# Crystals that contain arsenic: Grüneisen parameter, longitudinal speed of sound and elastic constant C11

The Grüneisen parameter, longitudinal speed of sound and elastic constant C11 shown here for 6 crystals that contain arsenic were not measured but calculated, with PET-OMAD-S as implemented in UPET.

```
crystal,structure,Grüneisen parameter at 300 K,longitudinal speed of sound (km/s),C11 (GPa)
WAs,I4_1md,1.645,4.8,304.2
ZrCoAs,half-Heusler,1.271,5.8,263.9
Ga3AlAs4,R3m,0.690,4.8,121.6
Ga4As3N,P-43m,0.665,5.1,124.5
Al4SbAs3,P3m1,0.455,5.2,104.0
In4AsP3,P-4m2,0.583,4.5,109.2
```

A tendency was apparent for the elastic constant C11 to be higher in crystals whose Grüneisen parameter was larger. A comparison of Ga3AlAs4 and Ga4As3N gave a contrary result: Ga3AlAs4 had a larger Grüneisen parameter (0.690, against 0.665 for Ga4As3N), but its elastic constant C11 was lower (121.6 GPa, against 124.5 GPa).